## Lattice parameter c and mean nearest-neighbour distance across crystals of the NiAs type

What the table holds is the lattice parameter c and mean nearest-neighbour distance of 9 crystals of the NiAs type, and every value comes from a GFN1-xTB calculation run in tblite.

\begin{tabular}{lrr}
\hline
crystal & c (Å) & mean nearest-neighbour distance (Å) \\
\hline
BN & 4.0800 & 1.78 \\
VN & 5.1509 & 2.02 \\
VC & 4.9662 & 2.07 \\
TiN & 5.3721 & 2.14 \\
GeC & 5.2879 & 2.23 \\
BeSe & 5.6064 & 2.47 \\
BeTe & 6.0729 & 2.61 \\
GaAs & 6.5584 & 2.71 \\
InP & 6.6628 & 2.74 \\
\hline
\end{tabular}

As a rough rule in this table, a larger mean nearest-neighbour distance goes along with a larger lattice parameter c, with some exceptions. One exception is VC against VN: VC has the larger mean nearest-neighbour distance (2.07 Å against 2.02 Å), yet its lattice parameter c is smaller, 4.9662 Å against 5.1509 Å. On average, the 3 crystals that contain nitrogen come to a lattice parameter c of 4.8677 Å, while the remaining crystals average 5.8591 Å. Of all the crystals here, InP gives the largest lattice parameter c, 6.6628 Å, and BN the smallest lattice parameter c, 4.0800 Å.